Computed net spin moment per atom and density of states near the Fermi level, crystals that contain copper

The net spin moment per atom and density of states near the Fermi level shown here were calculated for 16 crystals that contain copper with SIESTA at the LDA level. Mean atomic masses are taken from the formulas, not from the calculations.

```
crystal	structure	net moment per atom (μB)	DOS within 0.2 eV of the Fermi level (states/eV per atom)	mean atomic mass (u)
CoCu2	fluorite	0.452	1.8	62.01
Co4NiCu2Ru	P2/m	0.736	1.4	65.32
CoCu	WC type	0.729	1.2	61.24
Co2CuAg	P-6m2	0.748	1.1	72.32
CoCuRhIr	P3m1	0.578	1.1	104.40
AlCoCuIr	P3m1	0.150	0.9	85.42
Al2Co5Cu	P3m1	0.699	0.9	51.52
CoNiCu2	P3m1	0.486	0.9	61.18
Co5CuPt2	P3m1	1.067	0.9	93.55
AlCoCu	half-Heusler	0.000	0.8	49.82
CdCuO2	P3m1	0.000	0.7	51.99
InCoCuAu	F-43m	0.139	0.7	108.57
MgCu3O4	P4/mmm	0.018	0.7	34.87
CdCuSn2O6	R3	0.000	0.6	50.94
CuSn3O4	P4mm	0.000	0.3	60.46
InCuSn2O6	Pmm2	0.025	0.3	51.18
```

The 5 crystals that contain oxygen have a mean net spin moment per atom of 0.009 μB, the others one of 0.526 μB. In general, the net spin moment per atom increases with the density of states near the Fermi level, though not in every case. Compare CoCu2 and Co5CuPt2. With 1.8 states/eV per atom, the density of states near the Fermi level of CoCu2 is higher than the 0.9 states/eV per atom of Co5CuPt2, yet its net spin moment per atom, 0.452 μB, is smaller than 1.067 μB. The tendency likewise fails for AlCoCu and InCuSn2O6. With 0.8 states/eV per atom against 0.3 states/eV per atom, AlCoCu has the higher density of states near the Fermi level, while its net spin moment per atom (0.000 μB) is smaller than that of InCuSn2O6 (0.025 μB). The calculations say nothing about whether all of these crystals can be prepared. A number of them are purely hypothetical so far.